## Crystals that contain oxygen: band gap, formation energy and Young's modulus

This section collects band gap, formation energy and Young's modulus for 21 crystals that contain oxygen. All values are my own r2SCAN results from the unnamed code.

| crystal | structure | band gap (eV) | formation energy (eV/atom) | Young's modulus (GPa) |
|---|---|---|---|---|
| ScAl2GaO6 | R3 | 5.301 | -3.096 | 288 |
| KLaSn2O6 | Pmm2 | 2.283 | -2.370 | 240 |
| CO2 | P4_12_12 | 7.530 | -0.915 | 333 |
| Sr2HfNbO6 | P4/mmm | 0.000 | -3.320 | 242 |
| SiCO4 | C222_1 | 7.418 | -1.951 | 153 |
| BaSnO3 | cubic perovskite | 1.565 | -2.464 | 253 |
| HfO2 | I4_1/amd | 5.025 | -3.768 | 136 |
| NbO2 | I4_1/amd | 0.000 | -2.722 | 260 |
| LuGaO3 | R3c | 4.213 | -2.922 | 196 |
| La2ScAlO6 | R-3 | 4.884 | -3.711 | 190 |
| SiO2 | I-42d | 6.569 | -3.021 | 67 |
| HfO2 | Pca2_1 | 4.945 | -3.782 | 303 |
| Ca2In2O5 | C2/c | 1.670 | -2.300 | 134 |
| Sr3Cu2PbO6 | P-1 | 0.000 | -1.972 | 132 |
| YSc2InO6 | R3 | 4.554 | -3.314 | 191 |
| Ba2LiReO6 | Fm-3m | 2.306 | -2.592 | 125 |
| MgSiO3 | R-3 | 7.098 | -2.959 | 333 |
| ZnCd3O4 | P-43m | 0.200 | -1.265 | 57 |
| SnO2 | fluorite | 0.837 | -1.589 | 186 |
| Fe3O4 | Fd-3m | 0.000 | -1.536 | 168 |
| La2MnNiO6 | R-3 | 1.658 | -2.843 | 200 |

For these crystals, formation energy and Young's modulus appear unrelated. Although the formation energy of LuGaO3 (-2.922 eV/atom) is close to that of MgSiO3 (-2.959 eV/atom), their values of Young's modulus, 196 GPa and 333 GPa, are well separated.